Table of calculated surface energy and mean nearest-neighbour distance for films with (10-10) faces

For 11 films with (10-10) faces, the surface energy and mean nearest-neighbour distance were calculated with PET-OMAD-S using UPET 0.3.1. The results are collected in the following table.

| crystal | crystal structure | film | surface energy (J/m²) | mean nearest-neighbour distance (Å) |
|---|---|---|---|---|
| Hf(10-10) | hcp | 21.9 Å | 1.78 | 3.07 |
| LiAuSn(10-10) | P6_3/mmc | 12.3 Å | 1.07 | 2.77 |
| PtSb(10-10) | NiAs type | 7.3 Å | 0.67 | 2.70 |
| Al2Ga3InSb6(10-10) | P31m | 13.1 Å | 0.50 | 2.65 |
| Pt2Ge(10-10) | P-62m | 5.9 Å | 1.55 | 2.52 |
| InP(10-10) | wurtzite | 7.1 Å | 0.60 | 2.49 |
| WMoSi2(10-10) | P-3m1 | 8.1 Å | 2.31 | 2.46 |
| Zn3Cd3TeSe3S2(10-10) | P31m | 6.3 Å | 0.34 | 2.39 |
| ZnSe(10-10) | wurtzite | 7.0 Å | 0.35 | 2.37 |
| Ta2NbC3(10-10) | P-3m1 | 8.1 Å | 3.64 | 2.09 |
| WTeO6(10-10) | R-3 | 4.4 Å | 0.55 | 1.87 |

The surface energy and the mean nearest-neighbour distance do not appear to be related in any systematic way here. The largest mean nearest-neighbour distance in the table belongs to Hf(10-10) (3.07 Å), the smallest to WTeO6(10-10) (1.87 Å).